Poisson's ratio, transverse speed of sound, minimum optical phonon frequency and longitudinal speed of sound of crystals of space group Cm

For 9 crystals of space group Cm, the Poisson's ratio, transverse speed of sound, minimum optical phonon frequency and longitudinal speed of sound were obtained from SevenNet-l3i5 calculations carried out with SevenNet 0.13.0, and the results are collected in the following table.

| crystal | Poisson's ratio | transverse speed of sound (km/s) | min. optical phonon at Γ (cm⁻¹) | longitudinal speed of sound (km/s) |
|---|---|---|---|---|
| TaNb2CN2 | 0.27 | 4.0 | 141 | 7.09 |
| Ga5AsP4 | 0.27 | 3.0 | 76 | 5.28 |
| Al3GaIn2Sb3As3 | 0.32 | 2.1 | 51 | 4.07 |
| MgZnCd3Te5 | 0.34 | 1.6 | 30 | 3.23 |
| HfIn2SiO7 | 0.34 | 2.6 | 69 | 5.28 |
| CoNiPd2 | 0.35 | 2.4 | 94 | 5.04 |
| CoCu | 0.36 | 2.7 | 103 | 5.71 |
| MgZn4CdO6 | 0.37 | 2.6 | 64 | 5.64 |
| Cd2Hg2SeS3 | 0.37 | 1.5 | 25 | 3.39 |

A higher transverse speed of sound is usually accompanied by a higher longitudinal speed of sound in this table. Not every crystal fits. Ga5AsP4 has a higher transverse speed of sound than MgZn4CdO6 (3.0 km/s against 2.6 km/s), but a lower longitudinal speed of sound (5.28 km/s against 5.64 km/s). The longitudinal speed of sound ranges from 3.23 km/s for MgZnCd3Te5 to 7.09 km/s for TaNb2CN2.